Using VASP at the PBE+D3(BJ) level, we obtain the change in volume per atom and distance to the site's neighbours for 14 point defects in crystals that contain molybdenum. The table below summarizes them.

| crystal | crystal structure | defect | change in volume (%) | mean distance to neighbours (Å) |
|---|---|---|---|---|
| Mo3TeSe4S | Cm | P-doped, cell of 27 atoms | -2.4 | 2.42 |
| Mo2TeS3 | Cm | P-doped, cell of 24 atoms | -3.1 | 2.42 |
| TaMoSe2S2 | P-6m2 | V-doped, cell of 24 atoms | -0.2 | 2.48 |
| TaMo3Se3S5 | Pm | 10% Cl | 0.1 | 2.49 |
| Mo3SeS5 | Cm | 10% Cl | 0.2 | 2.51 |
| NbMoSe4 | P-6m2 | 25% Cl | -2.0 | 2.52 |
| TiMoSe2S2 | P-6m2 | Cl-doped, cell of 24 atoms | 1.1 | 2.53 |
| MoS2 | P6_3/mmc | Cl-doped, +3.6% biaxial strain in the (0001) plane, cell of 24 atoms | 0.1 | 2.53 |
| NbMoTe2Se2 | P-6m2 | 25% V | -0.8 | 2.54 |
| WMoSe3S | P3m1 | 25% Nb | 0.6 | 2.57 |
| MoSnS4 | P-6m2 | 11.1% In | -0.2 | 2.58 |
| Mo4Te2SeS5 | P3m1 | 25% Bi | 8.4 | 2.71 |
| VMoSe2S2 | P3m1 | 16.7% Bi | 3.9 | 2.73 |
| W2Mo2Se3S5 | P3m1 | 16.7% Sb | 0.8 | 2.86 |

- Crystals with a larger distance to the site's neighbours mostly have a larger change in volume per atom as well.
- NbMoTe2Se2 with 25% V and Mo3SeS5 with 10% Cl depart from the trend. With a distance to the site's neighbours of 2.54 Å, NbMoTe2Se2 with 25% V exceeds Mo3SeS5 with 10% Cl (2.51 Å), yet the change in volume per atom of NbMoTe2Se2 with 25% V, -0.8 %, is smaller than that of Mo3SeS5 with 10% Cl, 0.2 %.
- Another exception involves MoSnS4 with 11.1% In and Cl-doped TiMoSe2S2. Although MoSnS4 with 11.1% In has the larger distance to the site's neighbours of the two, 2.58 Å compared with 2.53 Å, its change in volume per atom (-0.2 %) is smaller than that of Cl-doped TiMoSe2S2 (1.1 %).
- For the change in volume per atom, Mo4Te2SeS5 with 25% Bi marks the upper end of the table at 8.4 %, and P-doped Mo2TeS3 marks the lower end at -3.1 %.